For 15 point defects in crystals that contain silicon we computed the maximum shift of a host atom and outward shift of the neighbours with PBEsol in GPAW, and the results are collected in the table.

| crystal | crystal structure | defect | max. shift of a host atom (Å) | mean outward shift of neighbours (Å) |
|---|---|---|---|---|
| WSi2 | I4/mmm | Si vacancy, cell of 26 atoms | 0.136 | -0.01 |
| SiC | P6_3mc | C vacancy (site 1 of 2), cell of 31 atoms | 0.049 | 0.02 |
| WSiGe | I4mm | Ge-on-W antisite, cell of 27 atoms | 0.070 | 0.05 |
| SiGe3Sn2 | P3m1 | Sn vacancy (site 1 of 4), cell of 35 atoms | 0.612 | -0.61 |
| Si3Ge3N8 | C2 | Ge vacancy (site 1 of 2), cell of 27 atoms | 0.147 | 0.06 |
| Si5C | Imm2 | C vacancy, cell of 29 atoms | 0.463 | -0.08 |
| SiGe7 | P-4m2 | Ge vacancy (site 3 of 4), cell of 31 atoms | 0.420 | -0.41 |
| SiGeO4 | Cmmm | Ge-on-Si antisite, cell of 24 atoms | 0.081 | 0.07 |
| SiGe3 | Imm2 | Ge vacancy (next to 4 Ge), cell of 31 atoms | 0.584 | -0.31 |
| SiPbC2 | P3m1 | Pb vacancy (site 2 of 3), cell of 35 atoms | 0.156 | -0.08 |
| SiGe2Sn | Pmm2 | Si-on-Ge antisite (next to 2 Ge and 2 Si), cell of 32 atoms | 0.047 | -0.05 |
| Si2Ge | P3m1 | Si vacancy (site 4 of 8), cell of 47 atoms | 0.431 | -0.31 |
| Mg8SiGe3 | Pm-3m | Mg vacancy, cell of 23 atoms | 0.136 | 0.03 |
| Si2GeC | P-4m2 | Ge-on-Si antisite (next to 2 C), cell of 32 atoms | 0.086 | 0.06 |
| Si7Ge2C | Cm | Ge-on-Si antisite (site 5 of 7), cell of 30 atoms | 0.117 | 0.09 |

In the outward shift of the neighbours column the two ends are the Ge-on-Si antisite in Si7Ge2C and the Sn vacancy in SiGe3Sn2: the Ge-on-Si antisite in Si7Ge2C has the largest outward shift of the neighbours with 0.09 Å, and the Sn vacancy in SiGe3Sn2 the smallest outward shift of the neighbours with -0.61 Å. The maximum shift of a host atom and the outward shift of the neighbours broadly run against each other here. Where the maximum shift of a host atom is larger, the outward shift of the neighbours is mostly smaller. An example that breaks the trend is the Ge vacancy in Si3Ge3N8, which has a larger maximum shift of a host atom than the Si-on-Ge antisite in SiGe2Sn (0.147 Å and 0.047 Å) but an outward shift of the neighbours that is larger (0.06 Å and -0.05 Å).